### Density of states near the Fermi level, mean nearest-neighbour distance and surface energy for a set of films with (0001) faces

Using VASP with PBEsol, density of states near the Fermi level, mean nearest-neighbour distance and surface energy were computed for 16 films with (0001) faces, and these values make up the table below.

```
crystal	crystal structure	film	DOS within 0.2 eV of the Fermi level (states/eV per atom)	mean nearest-neighbour distance (Å)	surface energy (J/m²)
NbSi2(0001)	P6_222	8.8 Å	0.8	2.56	2.5
Zr3CN(0001)	R-3	15.8 Å	0.7	2.21	3.0
Lu(0001)	hcp	10.7 Å	2.2	3.31	1.3
Ni(0001)	hcp	16.1 Å	2.0	2.44	2.2
Pb(0001)	hcp	14.6 Å	0.7	3.42	0.4
Fe3Mo(0001)	P6_3/mmc	4.0 Å	1.5	2.36	3.0
In(0001)	P6_3/mmc	5.4 Å	0.7	3.30	0.4
GaFe3(0001)	P6_3/mmc	8.2 Å	0.8	2.47	2.2
NiSi2(0001)	CdI2 type	10.6 Å	0.5	2.37	1.8
Mg(0001)	hcp	15.5 Å	0.4	3.17	0.6
Zn(0001)	hcp	12.0 Å	0.2	2.61	0.5
Sc(0001)	hcp	20.3 Å	2.3	3.14	1.4
La(0001)	P6_3/mmc	8.8 Å	1.9	3.52	0.8
AgAu2(0001)	CdI2 type	14.1 Å	0.3	2.86	0.9
TaMo4(0001)	R-3m	9.1 Å	0.8	2.57	3.2
WPb2(0001)	P6_222	12.6 Å	0.8	2.86	0.6
```

Of all entries, La(0001) shows the largest mean nearest-neighbour distance (3.52 Å), while Zr3CN(0001) shows the smallest (2.21 Å). Mean nearest-neighbour distance and surface energy tend to move in opposite directions here, a larger mean nearest-neighbour distance mostly coming with a lower surface energy.

Lu(0001) runs against this trend. Its mean nearest-neighbour distance is larger than that of Zn(0001) (3.31 Å against 2.61 Å), yet its surface energy is higher (1.3 J/m² against 0.5 J/m²). Another exception appears with TaMo4(0001) and NiSi2(0001): TaMo4(0001) has the larger mean nearest-neighbour distance (2.57 Å against 2.37 Å), yet its surface energy is higher than that of NiSi2(0001) (3.2 J/m² against 1.8 J/m²). For NbSi2(0001) the mean nearest-neighbour distance is 2.56 Å, for Zn(0001) it is 2.61 Å, nearly equal. Their surface energy, however, is 2.5 J/m² and 0.5 J/m² respectively.